Crystals that contain hafnium: shear modulus, volume per atom and longitudinal speed of sound

This table gives calculated values of the shear modulus, volume per atom and longitudinal speed of sound for 13 crystals that contain hafnium, obtained with PET-OMAD-S in UPET.

| crystal | structure | shear modulus (GPa) | volume per atom (Å³) | longitudinal speed of sound (km/s) |
|---|---|---|---|---|
| HfTi3CN3 | Pm-3m | 168.22 | 10.0 | 7.82 |
| Hf3Ti5N8 | Pmmm | 154.84 | 10.2 | 7.19 |
| HfSi3Ge2N8 | Pm | 67.19 | 11.9 | 6.99 |
| Hf2Ti2VN5 | R-3m | 149.92 | 10.0 | 6.96 |
| ZrHfTiN3 | P-3m1 | 142.02 | 10.8 | 6.91 |
| Hf3TaB8 | P6/mmm | 205.73 | 9.5 | 6.58 |
| HfTi3Si2Ge2 | Pm | 81.69 | 15.6 | 5.95 |
| HfWO4 | Pmmm | 69.61 | 11.8 | 5.80 |
| HfN | wurtzite | 71.06 | 14.3 | 5.10 |
| Hf2GeN4 | Pm | 28.84 | 14.7 | 4.72 |
| ZrHfGa | Ima2 | 53.14 | 19.4 | 4.28 |
| SrHfC3N6 | R3 | 19.16 | 15.9 | 4.10 |
| HfAlAu2 | Heusler | 20.59 | 17.5 | 3.48 |

As a rule, a larger volume per atom goes with a lower shear modulus, though not in every case. The tendency does not hold for HfTi3Si2Ge2 and HfSi3Ge2N8. The volume per atom of HfTi3Si2Ge2, 15.6 Å³, is larger than that of HfSi3Ge2N8, 11.9 Å³, but its shear modulus, 81.69 GPa, is higher than the 67.19 GPa of HfSi3Ge2N8. The mean shear modulus is 139.34 GPa for the 5 crystals that contain titanium and 66.91 GPa for all others. The shear modulus ranges from 19.16 GPa for SrHfC3N6 to 205.73 GPa for Hf3TaB8.

These calculations say nothing about whether each crystal can be made. Some of the crystals exist only on paper.